## Poisson's ratio and band gap of crystals that contain fluorine

Below are the Poisson's ratio and band gap of 6 crystals that contain fluorine. None of these numbers are measured. They come from PBE calculations done in Quantum ESPRESSO.

| crystal | structure | Poisson's ratio | band gap (eV) |
|---|---|---|---|
| Sc2ZnN2F2 | F-43m | 0.3259 | 0.44 |
| RbF | CsCl type | 0.3321 | 5.93 |
| LiGaF4 | P-43m | 0.3515 | 5.55 |
| HfNF | Pmn2_1 | 0.3057 | 2.78 |
| KAgSiF6 | F-43m | 0.3830 | 3.29 |
| AlGaF6 | R-3 | 0.0331 | 5.78 |

At the top end of the band gap column sits RbF with 5.93 eV. At the bottom end sits Sc2ZnN2F2 with 0.44 eV. The Poisson's ratio does not say much about the band gap here. The two do not follow any clear pattern. Compare Sc2ZnN2F2 with RbF: the Poisson's ratio is 0.3259 versus 0.3321, nearly equal, but the band gap is 0.44 eV versus 5.93 eV.